For 6 crystals of space group R-3m that contain oxygen, we calculated the net spin moment per atom and effective hole mass with PBE, using VASP 6.6.1. The results are collected in the table below.

| crystal | net moment per atom (μB) | hole mass (mₑ) |
|---|---|---|
| Mn2SO | 0.000 | 0.4 |
| CaNiO2 | 0.500 | 1.0 |
| CaLi2Mn3O8 | 0.643 | 3.2 |
| Li2NbCr3O8 | 0.643 | 2.2 |
| Li2Mn3CdO8 | 0.643 | 1.7 |
| CuCrO2 | 0.750 | 2.7 |

The values of the effective hole mass span a range between Mn2SO, at 0.4 mₑ, and CaLi2Mn3O8, at 3.2 mₑ. In general, the net spin moment per atom is larger where the effective hole mass is larger, with some exceptions.

Compared with CuCrO2, CaLi2Mn3O8 has a larger effective hole mass (3.2 mₑ versus 2.7 mₑ) but a net spin moment per atom that is smaller (0.643 μB versus 0.750 μB), contrary to the general tendency. Averaged over the 3 crystals that contain lithium, the effective hole mass is 2.4 mₑ. For the remaining crystals, the average is 1.4 mₑ.